# Calculated degree of spin polarisation near the Fermi level, net spin moment per atom and density of states near the Fermi level for crystals of two elements

The degree of spin polarisation near the Fermi level, net spin moment per atom and density of states near the Fermi level shown for the following 17 crystals of two elements were obtained by calculation, with LDA as the method and SIESTA as the code. These calculations start from structures that had already been relaxed with r2SCAN. Unlike the other columns, the mean atomic mass is taken from the formula, not calculated.

| crystal | degree of spin polarisation (%) | net moment per atom (μB) | DOS within 0.2 eV of the Fermi level (states/eV per atom) | mean atomic mass (u) |
|---|---|---|---|---|
| VO2 (rutile) | 73.19 | 0.3 | 0.569 | 27.65 |
| MnPd3 (Cu3Au type) | 3.95 | 1.1 | 1.054 | 93.55 |
| MnPt3 (Cu3Au type) | 27.39 | 1.0 | 0.851 | 160.04 |
| MnIr (Cmmm) | 11.89 | 1.8 | 1.000 | 123.58 |
| TiCu2 (Cmcm) | 11.40 | 0.2 | 1.010 | 58.32 |
| CoRu7 (P-6m2) | 0.34 | 0.1 | 0.911 | 95.80 |
| MnFe3 (Cu3Au type) | 15.75 | 2.6 | 1.731 | 55.62 |
| CoW7 (C2/m) | 14.90 | 0.2 | 0.828 | 168.23 |
| CrRh3 (Cu3Au type) | 37.86 | 0.3 | 0.980 | 90.18 |
| Co3C (R-3c) | 58.20 | 0.6 | 1.325 | 47.20 |
| CoPd3 (P6_3/mmc) | 75.08 | 0.8 | 1.484 | 94.55 |
| MnGa4 (Im-3m) | 33.84 | 0.1 | 0.539 | 66.77 |
| Co7Ir3 (P3m1) | 15.55 | 1.1 | 1.110 | 98.92 |
| Ti3Cu4 (I4/mmm) | 0.51 | 0.0 | 0.575 | 56.83 |
| CoCu8 (I4/mmm) | 56.37 | 0.1 | 0.731 | 63.03 |
| Mn2N (P-31m) | 9.74 | 1.3 | 0.900 | 41.29 |
| CoCu3 (P6_3/mmc) | 71.58 | 0.3 | 1.176 | 62.39 |

There is no clear connection between the degree of spin polarisation near the Fermi level and the mean atomic mass of these crystals. The degree of spin polarisation near the Fermi level is highest for CoPd3 and lowest for CoRu7, with values of 75.08 % and 0.34 %.